### Table of density of states near the Fermi level and maximum atomic spin moment for crystals of space group Pm

For 12 crystals of space group Pm, the density of states near the Fermi level and maximum atomic spin moment were calculated with PBEsol using GPAW, and the results are collected in the table below.

```
crystal,DOS within 0.2 eV of the Fermi level (states/eV per atom),max. spin moment of an atom (μB)
Fe2CuPtB4,0.5,0.62
VNi2PtSi4,0.5,0.49
Ti3CrCN3,0.6,0.21
Al2CoNi,0.6,0.50
VNi2Pd3SiGe2,0.7,0.97
HfTiCr2N2,0.7,0.62
Fe3Pd5,0.8,2.96
Fe2Co2BC,0.8,1.71
Fe3Pt5,0.9,2.93
MnFe4Co3,0.9,2.55
Co3Ag3Sn2,1.0,1.34
Fe3Ni5,1.0,2.59
```

The largest maximum atomic spin moment in the table belongs to Fe3Pd5, at 2.96 μB, and the smallest to Ti3CrCN3, at 0.21 μB. Sorting the table by density of states near the Fermi level shows the maximum atomic spin moment generally increasing as well, with some exceptions. Compare Co3Ag3Sn2 with Fe3Pd5: the former has the higher density of states near the Fermi level, at 1.0 states/eV per atom against 0.8 states/eV per atom, but its maximum atomic spin moment of 1.34 μB is smaller than the 2.96 μB of Fe3Pd5. In the series Fe3Ni5 2.59 μB, Fe3Pd5 2.96 μB, Fe3Pt5 2.93 μB, where only one element changes down a group, the maximum atomic spin moment does not change in a single direction.